The table below lists the density of states near the Fermi level, formation energy, maximum zone-centre phonon frequency without LO shift and lattice parameter a of 6 crystals with the fluorite structure, all calculated with PBE in GPAW 26.7.0.

```
crystal  DOS within 0.2 eV of the Fermi level (states/eV per atom)  formation energy (eV/atom)  max. phonon at Γ, no LO shift (cm⁻¹)  a (Å)
CoSi2                                                        0.354                     -0.4549                                 332.3  5.372
HfH2                                                         0.414                     -0.4648                                1258.7  4.731
TiH2                                                         0.583                     -0.4877                                1290.0  4.419
ZrH2                                                         0.467                     -0.5756                                1210.9  4.798
SnO2                                                         0.010                     -1.3853                                 508.1  5.129
VO2                                                          0.698                     -1.9825                                 546.2  4.764
```

The density of states near the Fermi level ranges from 0.010 states/eV per atom for SnO2 up to 0.698 states/eV per atom for VO2. As a rule, though not without exceptions, a larger lattice parameter a goes together with a lower density of states near the Fermi level in this table. A case that runs against it is CoSi2, whose lattice parameter a of 5.372 Å exceeds the 5.129 Å of SnO2, while its density of states near the Fermi level of 0.354 states/eV per atom is higher than the value for SnO2, 0.010 states/eV per atom. Although the lattice parameter a of HfH2 (4.731 Å) is close to that of VO2 (4.764 Å), the two crystals differ clearly in density of states near the Fermi level, with 0.414 states/eV per atom and 0.698 states/eV per atom.